Outward shift of the neighbours, defect formation energy and maximum shift of a host atom across point defects in crystals that contain scandium

This entry collects the outward shift of the neighbours, defect formation energy and maximum shift of a host atom of 14 point defects in crystals that contain scandium. All values come from MACE-MPA-0 calculations run in MACE 0.3.16.

```
crystal,crystal structure,defect,mean outward shift of neighbours (Å),defect formation energy (eV),max. shift of a host atom (Å)
Sc2GaN3,P3m1,"Ga-on-Sc antisite (site 2 of 4), cell of 36 atoms",-0.091,2.71,0.102
CaScPt4,F-43m,"Pt-on-Sc antisite, cell of 24 atoms",-0.013,2.30,0.211
MgScB4,Pmmm,"Sc-on-Mg antisite, cell of 24 atoms",-0.002,-2.13,0.016
Sc3In2N5,C2/m,"N vacancy (next to 3 In and 3 Sc), cell of 29 atoms",0.025,2.00,0.145
Sc2GeTe4,I-4m2,"Ge-on-Sc antisite (site 2 of 2), cell of 35 atoms",0.059,3.05,0.299
Sc2AlN3,Cmcm,"Sc-on-Al antisite, cell of 24 atoms",0.062,-1.82,0.112
Sc3AlN4,C2/m,"Sc-on-Al antisite, cell of 32 atoms",0.063,-1.65,0.076
Sc2ZnSiO6,P2_1/c,"Zn vacancy, cell of 39 atoms",0.070,3.51,0.295
Ba2ScTaO6,P4/mmm,"O vacancy (next to 1 Sc and 1 Ta), cell of 29 atoms",0.093,6.05,0.158
ScAlInN3,P3m1,"Sc vacancy, cell of 23 atoms",0.098,7.21,0.116
YSc3Al2N6,P3m1,"Sc vacancy (site 2 of 3), cell of 47 atoms",0.127,7.57,0.148
Sc3AlN,Pm-3m,"Al-on-N antisite, cell of 40 atoms",0.179,9.33,0.179
Y2ScAlO6,R-3,"Al vacancy, cell of 39 atoms",0.201,11.09,0.632
YScTa2O8,P2,"Ta vacancy (site 1 of 2), cell of 23 atoms",0.403,17.56,0.956
```

The outward shift of the neighbours ranges from −0.091 Å for the Ga-on-Sc antisite in Sc2GaN3 to 0.403 Å for the Ta vacancy in YScTa2O8. On the whole, the defect formation energy follows the outward shift of the neighbours. Where the outward shift of the neighbours is larger, the defect formation energy is usually higher too. Among the crystals that break the pattern are the Sc-on-Al antisite in Sc2AlN3 and the Ga-on-Sc antisite in Sc2GaN3, where a larger outward shift of the neighbours for the Sc-on-Al antisite in Sc2AlN3 (0.062 Å against −0.091 Å) goes with a lower defect formation energy (−1.82 eV against 2.71 eV). The Sc-on-Al antisite in Sc3AlN4 and the Pt-on-Sc antisite in CaScPt4 likewise run against the tendency, since the Sc-on-Al antisite in Sc3AlN4 combines the larger outward shift of the neighbours of the two, 0.063 Å versus −0.013 Å, with a defect formation energy of −1.65 eV that is lower than the 2.30 eV found for the Pt-on-Sc antisite in CaScPt4.